## Table of formation energy, mean nearest-neighbour distance and effective electron mass for crystals that contain cadmium

The table below lists formation energy, mean nearest-neighbour distance and effective electron mass for 21 crystals that contain cadmium, calculated with r2SCAN in VASP.

| crystal | structure | formation energy (eV/atom) | mean nearest-neighbour distance (Å) | electron mass (mₑ) |
|---|---|---|---|---|
| Cd2SeS | Cm | -0.77 | 2.5789 | 0.124 |
| Zn2Cd3Se2S3 | Cm | -0.82 | 2.4443 | 0.141 |
| ZnCd6Hg3Te8Se2 | C2 | -0.48 | 2.7446 | 0.049 |
| Mg3Zn2CdO6 | P3m1 | -2.18 | 1.9802 | 0.326 |
| In2CdS4 | spinel | -0.81 | 2.5704 | 0.140 |
| CdPbS2 | P3m1 | -0.59 | 2.6173 | 0.424 |
| CdSnO3 | R32 | -1.62 | 2.1117 | 0.188 |
| Mg3CdO4 | Pm-3m | -2.44 | 2.1957 | 0.283 |
| Cd2SiGeP4 | I-4 | -0.22 | 2.3422 | 0.259 |
| Zn3CdSi2Ge2O12 | P1 | -1.95 | 1.8598 | 0.279 |
| Mg2CdWO6 | Imm2 | -2.19 | 1.9289 | 0.569 |
| Cd2Pb3Te2Se3 | C2/m | -0.56 | 2.9069 | 0.198 |
| MnCdS2 | P-3m1 | -0.85 | 2.6471 | 0.709 |
| MnCdSe2 | R3m | -0.83 | 2.5755 | 0.091 |
| MgCd3Se2S2 | R3m | -0.96 | 2.5629 | 0.153 |
| VCdO3 | Cmcm | -2.12 | 1.8675 | 0.882 |
| Sc3ZnGaCdO8 | R3m | -2.84 | 2.0440 | 0.335 |
| MgZn8CdSe10 | P3m1 | -0.88 | 2.4676 | 0.137 |
| Cd4SiGe3As4P4 | P1 | -0.17 | 2.3942 | 0.074 |
| CdZnS2 | Ima2 | -0.86 | 2.3881 | 0.173 |
| MgCdHg2SeS3 | Pm | -0.68 | 2.5243 | 0.087 |

Crystals with a higher formation energy mostly have a larger mean nearest-neighbour distance as well. Compare Cd2SiGeP4 and MnCdS2: Cd2SiGeP4 has the higher formation energy (-0.22 eV/atom, -0.85 eV/atom), yet its mean nearest-neighbour distance of 2.3422 Å is smaller than that of MnCdS2, 2.6471 Å. The 7 entries that contain oxygen have an average formation energy of -2.19 eV/atom, compared with -0.68 eV/atom for all other entries. Cd4SiGe3As4P4 has the highest formation energy, -0.17 eV/atom, and Sc3ZnGaCdO8 the lowest, -2.84 eV/atom.